# Results for crystals of space group Cmmm that contain fluorine: lattice parameter c and volume per atom

The table below holds the lattice parameter c and volume per atom of 9 crystals of space group Cmmm that contain fluorine, obtained from PBE calculations performed in the unnamed plane-wave code. The mean atomic mass is not a calculated result but follows from the chemical formula.

```
crystal  mean atomic mass (u)   c (Å)  volume per atom (Å³)
NiCuF4                  33.04  3.1123                 11.66
CoNiF4                  32.27  3.1494                 11.75
FeNiF4                  31.75  3.2073                 12.02
Li2AgF4                 28.25  3.3060                 12.66
InCuF4                  42.39  3.3742                 14.67
Na2AgF4                 32.83  3.6598                 16.13
Cu2AgF4                 44.42  3.7079                 14.92
K2AgF4                  37.44  3.8221                 19.74
Mo2P3F3                 42.73  4.0503                 20.66
```

Crystals with a larger volume per atom tend to have a larger lattice parameter c as well. Na2AgF4 departs from this trend: its volume per atom of 16.13 Å³ exceeds the 14.92 Å³ of Cu2AgF4, yet its lattice parameter c of 3.6598 Å is smaller than the 3.7079 Å of Cu2AgF4. Mo2P3F3 has the largest volume per atom in the table at 20.66 Å³, while NiCuF4 has the smallest at 11.66 Å³. Along the series Li2AgF4 12.66 Å³, Na2AgF4 16.13 Å³, K2AgF4 19.74 Å³, where one element moves down its group, the volume per atom rises at each step.